Listed below are 12 films with (100) faces and their mean nearest-neighbour distance and surface energy, each computed in LAMMPS with EAM.

| crystal | crystal structure | film | mean nearest-neighbour distance (Å) | surface energy (J/m²) |
|---|---|---|---|---|
| TaW(100) | Cmmm | 6.5 Å | 2.75 | 2.7 |
| TiW4(100) | C2/m | 19.2 Å | 2.71 | 3.2 |
| W3Mo2(100) | C2/m | 12.8 Å | 2.69 | 3.0 |
| W2Mo3(100) | C2/m | 6.5 Å | 2.68 | 2.5 |
| NiCu2Ag(100) | I-4m2 | 5.5 Å | 2.58 | 1.3 |
| Ta2Ni3(100) | P4/nmm | 7.8 Å | 2.51 | 2.2 |
| Co4NiPt2(100) | C2/m | 12.7 Å | 2.50 | 2.4 |
| FeNi(100) | C2/m | 8.2 Å | 2.48 | 1.5 |
| CoNiCu(100) | Imm2 | 3.7 Å | 2.46 | 2.0 |
| Fe3Co2Pd(100) | Cmmm | 4.0 Å | 2.45 | 1.7 |
| FeCo(100) | Cmmm | 9.7 Å | 2.44 | 2.0 |
| Fe2Ni3(100) | C2/m | 7.1 Å | 2.43 | 1.7 |

In general, the surface energy is higher where the mean nearest-neighbour distance is larger. Compare NiCu2Ag(100) and FeCo(100): the mean nearest-neighbour distance is larger for NiCu2Ag(100) (2.58 Å against 2.44 Å), whereas the surface energy of NiCu2Ag(100) is lower (1.3 J/m² against 2.0 J/m²). This does not follow the tendency. Averaged over the 4 crystals that contain tungsten, the surface energy is 2.9 J/m². For the remaining crystals the mean is 1.9 J/m². The lowest surface energy was calculated for NiCu2Ag(100), 1.3 J/m², whereas TiW4(100) reaches the highest surface energy in the set, 3.2 J/m².